### Crystals that contain oxygen, computed band gap and maximum atomic spin moment

The table lists the band gap and maximum atomic spin moment of 6 crystals that contain oxygen, calculated with r2SCAN in the unnamed plane-wave code. All structures had been relaxed with PBE prior to the calculations. The column of mean atomic mass comes from the chemical formula alone.

| crystal | structure | band gap (eV) | max. spin moment of an atom (μB) | mean atomic mass (u) |
|---|---|---|---|---|
| Sr2RuSnO6 | P4/mmm | 0.000 | 1.16 | 49 |
| BaSrZrMnO6 | Pmmm | 0.216 | 2.54 | 47 |
| Ca2TiRuO6 | I4/m | 0.000 | 1.13 | 33 |
| Ti2NbO6 | P-3m1 | 0.000 | 0.28 | 32 |
| Li2Mn3CdO8 | R-3m | 1.730 | 2.58 | 30 |
| CoPO4 | P3_121 | 0.374 | 2.87 | 26 |

Where the maximum atomic spin moment is larger, the band gap is usually larger too. Compare CoPO4 and Li2Mn3CdO8: maximum atomic spin moment 2.87 μB against 2.58 μB, band gap 0.374 eV against 1.730 eV. Despite the larger maximum atomic spin moment, CoPO4 has the smaller band gap. Not all crystals here are known to be makeable. Some exist only as calculated structures.